Using VASP 6.6.1 at the PBEsol level, we calculated the Fermi velocity, volume per atom and density of states near the Fermi level of 6 crystals of space group Amm2. The table summarizes the results.

| crystal | mean Fermi velocity (×10⁵ m/s) | volume per atom (Å³) | DOS within 0.2 eV of the Fermi level (states/eV per atom) |
|---|---|---|---|
| FeNiB2 | 3.009 | 7.761 | 0.5 |
| FePtB2 | 3.202 | 9.202 | 0.4 |
| ScNbSi2 | 3.255 | 16.272 | 0.7 |
| Ca2GaSi | 4.110 | 24.334 | 0.3 |
| Ca2GaGe | 4.263 | 24.745 | 0.3 |
| BaCdSi2 | 5.275 | 25.495 | 0.4 |

Among these crystals, the volume per atom of BaCdSi2 is largest, at 25.495 Å³. That of FeNiB2 is smallest, at 7.761 Å³. The volume per atom and the Fermi velocity put all crystals in an identical order. A mean volume per atom of 22.034 Å³ is found for the 3 crystals that contain silicon, against 13.903 Å³ for all others.